For 17 crystals that contain bismuth, the table gives the effective hole mass, effective electron mass and band gap. The values come from calculations with r2SCAN, carried out in VASP. A separate relaxation with PBEsol supplied the crystal structures. The mean atomic mass is not a result of the calculations. It follows directly from the formula.

| crystal | structure | mean atomic mass (u) | hole mass (mₑ) | electron mass (mₑ) | band gap (eV) |
|---|---|---|---|---|---|
| Cs3Bi7Se12 | Cm | 127.7 | 0.32 | 0.23 | 0.9 |
| Bi4PBrO4 | C2/m | 101.1 | 0.56 | 0.19 | 0.6 |
| CuBiSeO | P4/nmm | 91.9 | 0.61 | 0.20 | 0.7 |
| Cs2InBiF6 | Fm-3m | 70.4 | 0.34 | 0.43 | 2.2 |
| GaInBi2O6 | P-6m2 | 69.8 | 1.31 | 0.40 | 1.6 |
| ZnSnBi2O6 | R3 | 69.8 | 2.10 | 0.98 | 3.5 |
| Cs2CuBiF6 | Fm-3m | 65.2 | 1.36 | 0.87 | 1.4 |
| NbBiO4 | Cmmm | 61.0 | 0.36 | 0.55 | 1.6 |
| ScBiO3 | R3m | 60.4 | 1.65 | 0.48 | 3.3 |
| ScBiO3 | R3c | 60.4 | 1.84 | 0.71 | 3.5 |
| Rb2LiBiCl6 | P4/mmm | 60.0 | 0.25 | 0.23 | 1.9 |
| AlBiO3 | R-3c | 56.8 | 1.04 | 0.44 | 3.0 |
| K2LiBiCl6 | P4/mmm | 50.7 | 0.23 | 0.22 | 1.9 |
| LaAl2BiO6 | R3 | 49.8 | 1.98 | 0.37 | 3.7 |
| AlFe2BiO6 | R3 | 44.4 | 1.41 | 1.78 | 1.3 |
| YV2BiO8 | I-4 | 44.0 | 1.51 | 2.32 | 2.7 |
| Li4TaNbVBiO12 | R3 | 37.7 | 2.13 | 1.70 | 2.0 |

Among these crystals, Li4TaNbVBiO12 reaches the largest effective hole mass. The crystal with the smallest effective hole mass is K2LiBiCl6. On the whole, the crystals with the larger effective electron mass are also those with the larger effective hole mass. Cs2CuBiF6 and LaAl2BiO6 form an exception. The effective electron mass of Cs2CuBiF6 (0.87 mₑ) is larger than that of LaAl2BiO6 (0.37 mₑ). Even so, the effective hole mass of Cs2CuBiF6 (1.36 mₑ) is smaller than that of LaAl2BiO6 (1.98 mₑ).